## Calculated formation energies for crystals that contain copper

For 7 crystals that contain copper, the formation energies were calculated with PBEsol in VASP 6.6.1. The results are given below. The mean atomic mass is not a calculated result but follows directly from the formula.

| crystal | formation energy (eV/atom) | mean atomic mass (u) |
|---|---|---|
| MgHfCu2O4 (P-3m1) | -1.849 | 49.2 |
| Cu4Hg2GeSnO8 (Amm2) | -0.760 | 60.9 |
| Al3NiCuRu (P4mm) | -0.549 | 50.7 |
| CuAgSnSe3 (Cm) | -0.228 | 87.8 |
| ZnCu2GeTe4 (Aem2) | -0.100 | 96.9 |
| CuAu2Sn (P2_1/m) | -0.068 | 144.0 |
| NiCu (Fdd2) | 0.039 | 61.1 |

The mean atomic mass mostly increases along with the formation energy, with some exceptions. Compare NiCu and ZnCu2GeTe4: the formation energy is 0.039 eV/atom for NiCu and -0.100 eV/atom for ZnCu2GeTe4, so NiCu has the higher formation energy. Its mean atomic mass is nevertheless lower, at 61.1 u against 96.9 u. NiCu shows the highest formation energy in the table (0.039 eV/atom). The lowest formation energy belongs to MgHfCu2O4 (-1.849 eV/atom).